The minimum direct gap and volume per atom of crystals of three elements

The 9 crystals of three elements in the table below are compared by their minimum direct gap and volume per atom, which were computed with GPAW at the r2SCAN level. The column for mean atomic mass follows from the formula alone and is therefore not a calculated result.

\begin{tabular}{lrrr}
\hline
crystal & minimum direct gap (eV) & mean atomic mass (u) & volume per atom (Å³) \\
\hline
Au2BrCl (P3m1) & 0.298 & 127.32 & 25.66 \\
MgZn3Te4 (Amm2) & 1.819 & 91.36 & 29.66 \\
Ga2CdSe4 (I-4) & 1.950 & 81.11 & 26.09 \\
SrMgF4 (P4/mmm) & 6.699 & 31.32 & 13.01 \\
HgCdTe2 (P3m1) & 0.266 & 142.05 & 35.29 \\
MgZn2O3 (P-3m1) & 2.614 & 33.84 & 9.59 \\
KAuSe (Cmcm) & 2.488 & 105.01 & 29.95 \\
CsTaS3 (P6\_3mc) & 0.675 & 82.01 & 28.70 \\
Mg5CdO6 (P4/mmm) & 3.715 & 27.49 & 10.17 \\
\hline
\end{tabular}

Of all the crystals in the table, SrMgF4 has the largest minimum direct gap at 6.699 eV, while HgCdTe2 has the smallest minimum direct gap at 0.266 eV. In most cases, the crystals with a larger minimum direct gap are the ones whose mean atomic mass is lower, so the two properties tend to change in opposite directions. An example that breaks the trend is KAuSe, whose minimum direct gap of 2.488 eV is larger than the 0.675 eV of CsTaS3, but whose mean atomic mass of 105.01 u is higher than the 82.01 u of CsTaS3. Among the 4 crystals that contain magnesium, the minimum direct gap averages 3.712 eV, whereas the other crystals average 1.135 eV.